Calculated density, minimum direct gap and lattice parameter a for crystals of space group R-3m that contain nitrogen

This table holds density, minimum direct gap and lattice parameter a of 8 crystals of space group R-3m that contain nitrogen. Each value is an AM05 result from SIESTA 5.4.2.

| crystal | density (g/cm³) | minimum direct gap (eV) | a (Å) |
|---|---|---|---|
| SrZrN2 | 6.0 | 0.7 | 3.3577 |
| Y2Al3N5 | 5.1 | 1.5 | 3.1358 |
| CaGeN2 | 3.3 | 1.8 | 3.7512 |
| ScInN2 | 6.5 | 2.4 | 3.2610 |
| ScAlN2 | 4.2 | 2.5 | 3.0382 |
| ScGaN2 | 5.7 | 2.8 | 3.1158 |
| Al4InN5 | 5.3 | 3.2 | 2.9550 |
| MgSiN2 | 3.9 | 5.0 | 2.8437 |

Of all entries, MgSiN2 shows the largest minimum direct gap (5.0 eV) and SrZrN2 the smallest (0.7 eV). Sorting by lattice parameter a brings out an inverse trend. A larger lattice parameter a generally means a smaller minimum direct gap. Against the trend, CaGeN2 has a larger lattice parameter a than SrZrN2, 3.7512 Å against 3.3577 Å, and a minimum direct gap that is larger, 1.8 eV against 0.7 eV.